Table: band gap, electron affinity and ionisation energy of films with (110) faces

Each row of the table is one of 8 films with (110) faces. The columns hold band gap, electron affinity and ionisation energy, and these were computed in SIESTA 5.4.2 with vdW-DF-C09. These results rest on structures relaxed with PBEsol, which is another method than the one used here.

```
crystal        crystal structure                    film  band gap (eV)  electron affinity (eV)  ionisation energy (eV)
ZrHfO4(110)               I4_1/a                   3.6 Å           3.64                   2.494                   6.138
GaP(110)             zinc blende                  13.5 Å           0.86                   4.322                   5.183
Ga2PN(110)                     –   8 Å, N at the surface           0.15                   4.889                   5.039
Ga2AsP(110)                    –  8 Å, As at the surface           0.98                   4.026                   5.004
RbInS2(110)                I-42d                  10.4 Å           2.13                   2.841                   4.974
Rb3I2Br(110)              P4/mmm                   6.0 Å           3.75                   1.082                   4.831
Sc3In2N5(110)             I4/mmm                   6.8 Å           0.77                   3.274                   4.045
ScAuSn(110)         half-Heusler                   4.5 Å           0.41                   3.585                   3.993
```

On the whole, a larger band gap goes with a smaller electron affinity in this table. A few crystals may not follow this. The tendency does not hold everywhere. Take GaP(110) and ScAuSn(110). The band gap of GaP(110) is 0.86 eV and that of ScAuSn(110) is 0.41 eV, so GaP(110) has the larger band gap. Even so, the electron affinity of GaP(110) is larger than that of ScAuSn(110), 4.322 eV compared with 3.585 eV. Of all the crystals here, Rb3I2Br(110) has the largest band gap, with 3.75 eV. The smallest band gap is found for Ga2PN(110), with 0.15 eV. For the band gap, a mean of 0.66 eV holds for the 3 crystals that contain gallium, and a mean of 2.14 eV for the others.